# Crystals that contain sulfur and their band gaps

This table covers 12 crystals that contain sulfur. Their band gaps were calculated with LDA using GPAW. Structural relaxation preceded these calculations and was done with PBEsol. Only the formula is needed for the mean atomic mass, which is therefore not a result of the calculations.

| crystal | band gap (eV) | mean atomic mass (u) |
|---|---|---|
| Sn4TeSe2S (Pmmm) | 0.00 | 99.1 |
| GaAuS3 (Cc) | 0.16 | 72.6 |
| ZnCdSeS (Pm) | 0.80 | 72.2 |
| WSnS4 (Imma) | 0.00 | 71.8 |
| NbCu3Se3S (R3m) | 1.31 | 69.1 |
| Sn2SeS3 (R-3m) | 0.53 | 68.8 |
| Ge2SeS (P4/mmm) | 0.00 | 64.1 |
| VCu3Se2S2 (Cmm2) | 0.83 | 58.0 |
| TiSn3S8 (R-3m) | 0.32 | 55.0 |
| Mg2SeS (R3m) | 2.50 | 39.9 |
| MgSc2S4 (spinel) | 1.37 | 34.6 |
| Be2SeS (P-4m2) | 3.48 | 32.3 |

In most cases, a crystal whose band gap is larger has a lower mean atomic mass. Compared with Ge2SeS, ZnCdSeS has a larger band gap, 0.80 eV against 0.00 eV. Even so, its mean atomic mass of 72.2 u is higher than that of Ge2SeS, 64.1 u. A mean band gap of 0.21 eV holds for the 4 crystals that contain tin. For the remaining crystals it is 1.31 eV.

Measured band gaps are usually larger than those calculated with LDA.